**Table of net spin moments per atom for crystals that contain tellurium**

This table contains net spin moments per atom of 12 crystals that contain tellurium, computed at the LDA level with FLEUR. The crystal structures had been relaxed beforehand with PBEsol. No calculation is involved in the mean atomic mass, which is fixed by the formula.

| crystal | mean atomic mass (u) | net moment per atom (μB) |
|---|---|---|
| MoTeO4 (Cmmm) | 48 | 0.30 |
| MnCrTe2 (Pmma) | 91 | 1.71 |
| MnTe (zinc blende) | 91 | 2.37 |
| MnTe (Cmcm) | 91 | 0.00 |
| MnNiTe2 (P-3m1) | 92 | 0.77 |
| Gd2TeO2 (I4/mmm) | 95 | 2.80 |
| MnGeTe2 (P4/mmm) | 96 | 0.00 |
| MnTe2 (Pa-3) | 103 | 0.85 |
| TlFe3Te3 (P6_3/m) | 108 | 0.85 |
| KGdTe2 (R-3m) | 113 | 1.75 |
| KDyTe2 (R-3m) | 114 | 1.24 |
| VPtTe4 (P2/m) | 126 | 0.24 |

Across the table, the mean atomic mass shows no clear dependence on the net spin moment per atom.